Crystals of space group P4/mmm that contain oxygen, calculated mean nearest-neighbour distance and minimum direct gap

This table covers 13 crystals of space group P4/mmm that contain oxygen. Listed are mean nearest-neighbour distance and minimum direct gap, calculated at the PBEsol level with VASP.

<table>
<tr><th>crystal</th><th>mean nearest-neighbour distance (Å)</th><th>minimum direct gap (eV)</th></tr>
<tr><td>TiAl2PbO6</td><td>1.9672</td><td>0.99</td></tr>
<tr><td>TaAlGe2O6</td><td>2.0114</td><td>1.21</td></tr>
<tr><td>Ba2LiGaO4</td><td>2.0803</td><td>1.77</td></tr>
<tr><td>Ca2ScNbO6</td><td>2.0994</td><td>1.37</td></tr>
<tr><td>LaTa2TlO7</td><td>2.1052</td><td>2.28</td></tr>
<tr><td>HfTiO4</td><td>2.1124</td><td>1.39</td></tr>
<tr><td>CaSc2HfO6</td><td>2.1149</td><td>1.65</td></tr>
<tr><td>RbHf2InO6</td><td>2.1477</td><td>1.61</td></tr>
<tr><td>Ba2MgHgO4</td><td>2.1721</td><td>1.45</td></tr>
<tr><td>LiLaSn2O6</td><td>2.1727</td><td>2.27</td></tr>
<tr><td>SrZrSnPbO6</td><td>2.2110</td><td>2.31</td></tr>
<tr><td>Hf2SnPbO6</td><td>2.2182</td><td>1.99</td></tr>
<tr><td>BaZrSeO2</td><td>2.4178</td><td>1.91</td></tr>
</table>

Minimum direct gap and mean nearest-neighbour distance tend to rise together: where minimum direct gap is larger, mean nearest-neighbour distance is usually larger. LaTa2TlO7 and Ba2MgHgO4 run against this tendency. LaTa2TlO7 has the larger minimum direct gap, 2.28 eV against 1.45 eV, yet its mean nearest-neighbour distance is smaller: 2.1052 Å against 2.1721 Å. Of the crystals, 3 contain tin. Their minimum direct gap averages 2.19 eV, against 1.56 eV for the remainder. At the top of the minimum direct gap range is SrZrSnPbO6 with 2.31 eV. At the bottom is TiAl2PbO6 with 0.99 eV.